Listed in this table are 11 crystals that contain phosphorus, together with their formation energy, Debye temperature and volume per atom. All values were calculated with r2SCAN+D3(BJ) using the unnamed code.

```
crystal,structure,formation energy (eV/atom),elastic Debye temperature (K),volume per atom (Å³)
Ta2AsP,Pc,-0.8543,419,16.31
Zn2Ge2AsP3,C2,-0.2622,414,20.20
TiNbPC,P4/mmm,-0.6855,680,13.08
In6Sb2As3P,P31m,-0.2923,228,29.65
CdSnP2,I-42d,-0.1677,290,25.13
Ga4AsP3,Cm,-0.4991,424,20.56
In4AsP3,Cm,-0.3626,288,26.05
In2AsP,R3m,-0.3586,274,26.72
BeCdSn2P4,I-4,-0.2064,358,22.20
Al2AsP,R3m,-0.6585,471,21.41
Al4AsP3,Cm,-0.6933,514,20.84
```

The Debye temperature ranges from 228 K for In6Sb2As3P to 680 K for TiNbPC. The volume per atom generally decreases as the Debye temperature increases. Where the Debye temperature is higher, the volume per atom is for the most part smaller. An exception is found in Al2AsP and Zn2Ge2AsP3. The Debye temperature of Al2AsP is higher (471 K against 414 K), but its volume per atom, at 21.41 Å³, is larger than that of Zn2Ge2AsP3, at 20.20 Å³. Down one group of the periodic table, with all other elements unchanged, the Debye temperature falls steadily: Al4AsP3 514 K, Ga4AsP3 424 K, In4AsP3 288 K. A mean Debye temperature of 263 K is found for the 3 crystals that contain indium, and one of 446 K for all other crystals in the table.